This table contains 14 crystals of space group I4/mmm that contain platinum together with their transverse speed of sound and formation energy. None of the values were taken from elsewhere, since I calculated all of them with MACE-MPA-0 in MACE 0.3.16.

| crystal | transverse speed of sound (km/s) | formation energy (eV/atom) |
|---|---|---|
| Co8Pt | 3.22 | −0.0124 |
| MnCo4Ni2Pt | 3.18 | −0.0305 |
| Pt3Re | 2.50 | −0.0330 |
| Fe12PdPt3 | 2.02 | −0.0400 |
| FeCo2Pt2 | 2.15 | −0.0452 |
| CoNiPt2 | 2.52 | −0.0998 |
| Fe2Pd3Pt2 | 2.04 | −0.1006 |
| FeNi4Pt3 | 2.54 | −0.1139 |
| FeCoNi4Pt6 | 2.35 | −0.1275 |
| Ni3PtSi4Ge4 | 2.25 | −0.2816 |
| Ni2PtSi6 | 2.27 | −0.3531 |
| Ga2Pd5Pt | 2.06 | −0.4639 |
| ZrPt8 | 1.98 | −0.4928 |
| Al8Co4Ni2PtRh | 3.45 | −0.7163 |

I could not find any clear relation between the transverse speed of sound and the formation energy in this table. The mean transverse speed of sound is 2.81 km/s among the 6 crystals that contain cobalt and 2.21 km/s among those that do not.